### Crystals of space group P3m1: lattice parameter a and maximum atomic spin moment

Using VASP and PW91, the lattice parameter a and maximum atomic spin moment were calculated for 6 crystals of space group P3m1, as listed in the table below. The mean atomic mass in the table is not a calculated result. It follows directly from the formula.

```json
[
  {"crystal": "ZrHfVO6", "mean atomic mass (u)": 46.3, "a (Å)": 3.544, "max. spin moment of an atom (μB)": 1.057},
  {"crystal": "VSnPbC", "mean atomic mass (u)": 97.2, "a (Å)": 3.512, "max. spin moment of an atom (μB)": 1.399},
  {"crystal": "FeNiPt", "mean atomic mass (u)": 103.2, "a (Å)": 2.684, "max. spin moment of an atom (μB)": 2.804},
  {"crystal": "TiMoCN", "mean atomic mass (u)": 42.5, "a (Å)": 2.938, "max. spin moment of an atom (μB)": 0.081},
  {"crystal": "Co2AgRh", "mean atomic mass (u)": 82.2, "a (Å)": 2.685, "max. spin moment of an atom (μB)": 1.793},
  {"crystal": "Ni2AgRh", "mean atomic mass (u)": 82.0, "a (Å)": 2.693, "max. spin moment of an atom (μB)": 0.793}
]
```

Looking at the maximum atomic spin moment, TiMoCN is at the low end of the table with 0.081 μB and FeNiPt at the high end with 2.804 μB. Crystals with a higher mean atomic mass mostly have a larger maximum atomic spin moment as well. VSnPbC does not fit this tendency. Its mean atomic mass is higher than that of Co2AgRh (97.2 u against 82.2 u), yet its maximum atomic spin moment is smaller (1.399 μB against 1.793 μB).

These results do not settle whether each crystal can be made in practice, and some of the crystals are purely hypothetical.